Density of states near the Fermi level and Fermi velocity of crystals of three elements

For 15 crystals of three elements, I ran RPBE calculations in Quantum ESPRESSO 7.5 and collected the density of states near the Fermi level and Fermi velocity in the table below. These runs start from structures that had already been relaxed with PBEsol. The mean atomic mass is given by the composition, so it does not come out of the calculations.

| crystal | structure | DOS within 0.2 eV of the Fermi level (states/eV per atom) | mean Fermi velocity (×10⁵ m/s) | mean atomic mass (u) |
|---|---|---|---|---|
| InCuO2 | P3m1 | 0.43 | 1.924 | 52.59 |
| NiCu2Ir | P4mm | 1.05 | 2.757 | 94.50 |
| FeCoPt | Imm2 | 1.06 | 2.854 | 103.29 |
| AlFeMo | I4mm | 0.72 | 2.945 | 59.59 |
| NbVC2 | P-6m2 | 0.75 | 2.999 | 41.97 |
| CoNiCu2 | P4mm | 0.69 | 3.471 | 61.18 |
| TaAl2Co | P4/mmm | 0.67 | 3.832 | 73.46 |
| Fe2PdPt | Pmmm | 0.63 | 4.528 | 103.30 |
| HfNbN2 | P-6m2 | 0.34 | 4.623 | 74.85 |
| ZrMoN2 | R-3m | 0.54 | 4.767 | 53.80 |
| GaNiCu | P3m1 | 0.55 | 4.845 | 63.99 |
| AlNiCu | P3m1 | 0.54 | 4.949 | 49.74 |
| VMoC2 | R-3m | 0.56 | 5.105 | 42.73 |
| HfTiN2 | P4/mmm | 0.40 | 7.476 | 63.59 |
| Li2AuGe | F-43m | 0.26 | 9.781 | 70.87 |

- FeCoPt has the highest density of states near the Fermi level in the table at 1.06 states/eV per atom, and Li2AuGe the lowest density of states near the Fermi level at 0.26 states/eV per atom.
- There is a tendency for the density of states near the Fermi level to be lower where the Fermi velocity is higher.
- TaAl2Co and InCuO2 go against this: the Fermi velocity of TaAl2Co is higher (3.832 ×10⁵ m/s against 1.924 ×10⁵ m/s), yet its density of states near the Fermi level is higher (0.67 states/eV per atom against 0.43 states/eV per atom).
- For the 3 crystals that contain cobalt, the mean density of states near the Fermi level comes to 0.81 states/eV per atom, compared with 0.56 states/eV per atom for all other entries.